We calculated the band gaps of 10 crystals of three elements with HSE06, using VASP 6.6.1, and list them in the following table. The structures had been relaxed with PBE before these calculations. The mean atomic mass is not a calculated result but follows from the chemical formula.

```
crystal           band gap (eV)  mean atomic mass (u)
HfSi5C6 (Pm)              2.032                    33
LuY3O6 (R3)               6.013                    54
SrIn2S4 (Cccm)            3.183                    64
Ga8As7P (Pm)              1.191                    70
Cu4SnAs10 (R3m)           0.608                    75
TaBiO4 (P-4m2)            2.185                    76
Ag2HgO2 (I4/mmm)          0.000                    90
ZnPb2S3 (P-3m1)           0.504                    96
BaYAs (I4/mmm)            0.000                   100
HfWTe8 (P422)             0.000                   138
```

A mean band gap of 2.733 eV holds for the 3 crystals that contain oxygen, compared with 1.074 eV for the remaining ones. Across the table, a larger band gap generally occurs with a lower mean atomic mass. SrIn2S4 runs against this trend: its band gap is larger than that of HfSi5C6 (3.183 eV against 2.032 eV), yet its mean atomic mass is higher (64 u against 33 u).